The table below lists the volume per atom and density of 12 crystals that contain hafnium, which we calculate with SCAN+rVV10 in VASP. The mean atomic mass in the table is not a result of the calculations but follows from the formula.

| crystal | structure | volume per atom (Å³) | mean atomic mass (u) | density (g/cm³) |
|---|---|---|---|---|
| HfCdN2 | P3m1 | 13.423 | 79.7 | 9.9 |
| HfSi2 | P6_422 | 15.791 | 78.2 | 8.2 |
| HfCdO3 | R-3 | 12.918 | 67.8 | 8.7 |
| Zr3HfS8 | P-3m1 | 22.776 | 59.1 | 4.3 |
| YHfN2 | R-3m | 12.678 | 73.9 | 9.7 |
| MgHfN2 | I4_1/amd | 10.920 | 57.7 | 8.8 |
| Hf3PbO8 | Immm | 12.654 | 72.6 | 9.5 |
| ZrHf3S8 | P-3m1 | 22.261 | 73.6 | 5.5 |
| HfBe2 | P6/mmm | 12.832 | 65.5 | 8.5 |
| Zr2Hf2C3N | R-3m | 12.414 | 73.7 | 9.9 |
| HfSe2 | R-3m | 25.692 | 112.1 | 7.2 |
| HfCuN2 | P3m1 | 11.487 | 67.5 | 9.8 |

Where the density is higher, the volume per atom is mostly smaller. An exception is HfCdN2: its density of 9.9 g/cm³ is higher than that of MgHfN2 (8.8 g/cm³), while its volume per atom of 13.423 Å³ is larger than that of MgHfN2 (10.920 Å³). A larger volume per atom alone would make HfCdN2 less dense than MgHfN2. Its heavier atoms, at 79.7 u on average compared with 57.7 u, reverse this and make HfCdN2 the denser of the two.